This table gives calculated values of the Young's modulus and electronic permittivity for 12 crystals of space group P4/mmm. All values come from PBEsol calculations run in VASP.

```
crystal    Young's modulus (GPa)  electronic relative permittivity
Li4BN2Cl                    23.1                              2.51
Tl3I2Br                     26.3                              7.42
Sr2TeSe                     61.5                              5.86
Li2ClF                      73.1                              2.61
SrZrTeO2                   124.2                              7.26
RbScHf2O6                  206.3                              4.51
BaSrZr2O6                  239.2                              4.79
SrHf2SnO6                  240.6                              5.71
Sr2TiSnO6                  255.9                              5.05
BaSrHf2O6                  264.7                              4.58
BaSrTi2O6                  285.5                              6.56
Ca2TiSiO6                  325.3                              5.11
```

With 7.42, the electronic permittivity of Tl3I2Br is the highest in this table. The electronic permittivity of Li4BN2Cl, 2.51, is the lowest. If you sort the crystals by electronic permittivity, the Young's modulus column shows no clear pattern. Look at the series BaSrTi2O6 6.56, BaSrZr2O6 4.79, BaSrHf2O6 4.58. One element goes down its group from left to right, and the electronic permittivity decreases every time.